# Computed mean nearest-neighbour distance, surface energy and band gap of films that contain phosphorus

The following table presents the mean nearest-neighbour distance, surface energy and band gap of 8 films that contain phosphorus, as calculated with PBE using VASP 6.6.1.

| crystal | crystal structure | film | mean nearest-neighbour distance (Å) | surface energy (J/m²) | band gap (eV) |
|---|---|---|---|---|---|
| TaP(110) | I4_1md | 4.7 Å | 2.497 | 2.0 | 0.00 |
| ZnGeP2(110) | I-42d | 5.8 Å | 2.316 | 0.8 | 0.33 |
| Ga2SbP(11-20) | R3m | 4.1 Å | 2.406 | 0.3 | 1.44 |
| ZrNiP2(100) | P4/nmm | 7.2 Å | 2.392 | 1.6 | 0.00 |
| LiBeP(100) | P4/nmm | 5.4 Å | 2.269 | 0.8 | 0.80 |
| KLi2PS4(100) | I-42m | 9.8 Å | 2.307 | 0.3 | 2.58 |
| AlGa2As2P(010) | Imm2 | 18.0 Å | 2.417 | 0.6 | 0.97 |
| BaNi2P2(100) | I4/mmm | 4.0 Å | 2.355 | 0.7 | 0.00 |

The table shows a tendency for the band gap to decrease as the surface energy increases, such that crystals with a higher surface energy mostly have a smaller band gap. A counterexample is provided by ZnGeP2(110) and BaNi2P2(100). With a surface energy of 0.8 J/m², ZnGeP2(110) exceeds the 0.7 J/m² of BaNi2P2(100) in this respect, yet its band gap is larger: 0.33 eV, as opposed to 0.00 eV for BaNi2P2(100).